For 6 films with (100) faces, net spin moment per atom, work function and surface energy were computed with PBE, using the unnamed plane-wave code, and are collected below.

```
crystal       crystal structure    film  net moment per atom (μB)  work function (eV)  surface energy (J/m²)
GdPd2P2(100)             I4/mmm   6.2 Å                       1.4                 4.0                   1.16
Mn2AlAs(100)               P2_1  14.1 Å                       1.0                 4.2                   1.36
VCrPt4(100)                C2/m   4.2 Å                       0.7                 5.4                   2.05
NiPt(100)                  C2/m   8.7 Å                       0.6                 5.4                   1.66
Nb3Co8(100)                C2/m  12.0 Å                       0.5                 4.3                   2.61
LiLaVO4(100)             P4/nmm   3.8 Å                       0.1                 2.6                   0.66
```

Sorting by work function roughly sorts by surface energy as well, with a larger work function usually meaning a higher surface energy. An exception is NiPt(100) against Nb3Co8(100). Its work function is larger (5.4 eV against 4.3 eV), yet its surface energy is lower (1.66 J/m² against 2.61 J/m²).